Table of minimum direct gap and electron affinity for a set of films that contain sulfur

Here are 16 films that contain sulfur with their minimum direct gap and electron affinity. Every value was computed with HISS, and the runs were done in the unnamed code. Structural relaxation was done in a separate step with HSE06, ahead of these calculations.

| crystal | crystal structure | film | minimum direct gap (eV) | electron affinity (eV) |
|---|---|---|---|---|
| InAg2BS4(100) | I-4 | 8.3 Å | 3.00 | 3.629 |
| Cu2SiS3(110) | Cmc2_1 | 10.9 Å | 3.43 | 3.463 |
| CdHg2Se2S(100) | Cmc2_1 | 12.8 Å | 1.86 | 4.613 |
| Ag2GeTeS2(100) | Imm2 | 4.1 Å | 2.68 | 3.521 |
| BaTiS4(001) | C2/c | 13.9 Å | 2.83 | 3.455 |
| ZnAlPS(11-20) | R3m | 9.6 Å | 3.08 | 3.755 |
| Ga2In2Te5S(010) | Cm | 4.2 Å | 2.32 | 4.079 |
| Cd3Hg2SeS4(100) | I-4m2 | 8.3 Å | 2.12 | 4.276 |
| Cd2SeS(110) | I-42d | 8.4 Å | 2.81 | 3.949 |
| Sc2TeS2(010) | Immm | 12.6 Å | 2.52 | 3.791 |
| BeAg2SnS4(100) | I-4 | 11.3 Å | 2.92 | 3.468 |
| GaAg2BS4(100) | I-4 | 11.0 Å | 2.70 | 4.106 |
| AlAgHg2S4(100) | I-42m | 14.4 Å | 2.57 | 4.928 |
| Mg2CdSeS2(010) | Cmc2_1 | 3.6 Å | 4.40 | 2.732 |
| SrS3(010) | Aea2 | 12.1 Å | 2.71 | 3.146 |
| Zn2Cd2SeS3(11-20) | R3m | 8.0 Å | 3.22 | 3.660 |

The minimum direct gap spans from 1.86 eV for CdHg2Se2S(100) up to 4.40 eV for Mg2CdSeS2(010). The minimum direct gap and the electron affinity pull in opposite directions. A larger minimum direct gap usually means a smaller electron affinity. Compare Zn2Cd2SeS3(11-20) with SrS3(010): the minimum direct gap is larger for Zn2Cd2SeS3(11-20) (3.22 eV against 2.71 eV), while the electron affinity is larger (3.660 eV against 3.146 eV).